### Calculated density and volume per atom: crystals that contain yttrium

The table lists density and volume per atom for 14 crystals that contain yttrium, calculated with PBE in VASP 6.6.1. The mean atomic mass is not a calculated result. It follows from the formula.

| crystal | structure | density (g/cm³) | volume per atom (Å³) | mean atomic mass (u) |
|---|---|---|---|---|
| Y2ZnB4 | P4/mmm | 4.98 | 13.64 | 40.9 |
| Y3AlN4 | I4/mmm | 5.39 | 13.47 | 43.7 |
| LiY | Cmcm | 3.16 | 25.17 | 47.9 |
| YN | rock salt | 5.79 | 14.75 | 51.5 |
| Y3C2 | Cmmm | 4.65 | 20.78 | 58.1 |
| YGaF | P-6m2 | 5.08 | 19.34 | 59.2 |
| Y3NbO2 | P6/mmm | 5.96 | 18.17 | 65.3 |
| Y5F | P-6m2 | 4.65 | 27.61 | 77.3 |
| YAs4 | Im-3m | 4.88 | 26.44 | 77.7 |
| LaYO | P-6m2 | 5.40 | 24.99 | 81.3 |
| La3YO2 | P4/mmm | 6.66 | 22.35 | 89.6 |
| CsYPt2Se4 | P4/mmm | 6.82 | 28.25 | 116.0 |
| Ba4Y | Im-3m | 3.19 | 66.44 | 127.6 |
| YTl | CsCl type | 8.86 | 27.47 | 146.6 |

- The volume per atom of Ba4Y, 66.44 Å³, is the largest in the table. That of Y3AlN4, 13.47 Å³, is the smallest.
- Volume per atom and mean atomic mass tend to rise together: where volume per atom is larger, mean atomic mass is mostly higher.
- Against the tendency: volume per atom 25.17 Å³ for LiY and 18.17 Å³ for Y3NbO2, mean atomic mass 47.9 u and 65.3 u. The mean atomic mass of LiY is thus lower despite its larger volume per atom.
- The volume per atom of Y5F (27.61 Å³) is close to that of YTl (27.47 Å³). Their mean atomic masses differ clearly: 77.3 u against 146.6 u.